## Calculated c-axis product of resistivity and mean free path and volume per atom of crystals of space group R3m

This table covers 16 crystals of space group R3m. For each, it gives the c-axis product of resistivity and mean free path and volume per atom, calculated with PBEsol in VASP 6.6.1.

| crystal | c-axis product of resistivity and mean free path (×10⁻¹⁶ Ω m²) | volume per atom (Å³) |
|---|---|---|
| In2AsN | 85.290 | 21.3 |
| WMoN | 12.861 | 11.9 |
| Al2NiAg | 10.760 | 14.5 |
| TiCuRu2 | 12.229 | 13.6 |
| Hf3CN | 17.371 | 14.0 |
| TiNbC | 8.111 | 13.3 |
| Al2CoNi | 11.473 | 12.5 |
| TaVWC2 | 6.436 | 11.3 |
| TiCrC | 11.727 | 11.0 |
| WMoGe | 17.443 | 15.6 |
| TiCuW2 | 15.653 | 15.1 |
| TiMoGe | 23.196 | 16.1 |
| TiAl2Cu | 30.828 | 14.9 |
| HfTaN2 | 10.552 | 13.7 |
| TaMoN | 9.141 | 12.5 |
| AlCoPt2 | 19.717 | 13.6 |

The c-axis product of resistivity and mean free path largely follows the volume per atom. Crystals with a larger volume per atom mostly show a larger c-axis product of resistivity and mean free path. TiNbC and TiCrC go against this trend. The volume per atom of TiNbC is larger (13.3 Å³ against 11.0 Å³). Yet its c-axis product of resistivity and mean free path is smaller: 8.111 ×10⁻¹⁶ Ω m² against 11.727 ×10⁻¹⁶ Ω m². In2AsN has the largest c-axis product of resistivity and mean free path, 85.290 ×10⁻¹⁶ Ω m². TaVWC2 has the smallest c-axis product of resistivity and mean free path, 6.436 ×10⁻¹⁶ Ω m².